**Calculated elastic constant C44 and lattice parameter a of crystals of space group F-43m that contain oxygen**

For each of 14 crystals of space group F-43m that contain oxygen, the workflow calculated the elastic constant C44 and lattice parameter a with SevenNet-0+D3(BJ), using SevenNet 0.13.0. The results are collected in the following table.

\begin{tabular}{lrr}
\hline
crystal & C44 (GPa) & a (Å) \\
\hline
MgZnGa4O8 & 95.81 & 8.403 \\
MgSc4ZnO8 & 74.30 & 8.756 \\
MgZnAl4O8 & 124.22 & 8.116 \\
MgZnCo4O8 & 73.37 & 8.114 \\
TiSiO4 & 31.60 & 7.926 \\
Li6PIO5 & 30.75 & 8.399 \\
Zn4SiSnO8 & 58.69 & 8.473 \\
MgZnRh4O8 & 30.56 & 8.595 \\
MgZnIn4O8 & 57.85 & 8.998 \\
Cd4SiSnO8 & 35.82 & 9.010 \\
Mg4SiSnO8 & 89.73 & 8.366 \\
MgGa4CdO8 & 83.97 & 8.557 \\
TaPbSbO6 & 30.64 & 7.937 \\
SiCO4 & 95.61 & 6.887 \\
\hline
\end{tabular}

The elastic constant C44 gives little indication of the lattice parameter a here, since the two do not follow each other in any clear way. With one element stepping down its group through MgZnAl4O8 8.116 Å, MgZnGa4O8 8.403 Å, MgZnIn4O8 8.998 Å, the lattice parameter a rises from each member to the next. Of the crystals in the table, Cd4SiSnO8 has the largest lattice parameter a, at 9.010 Å, and SiCO4 the smallest lattice parameter a, at 6.887 Å.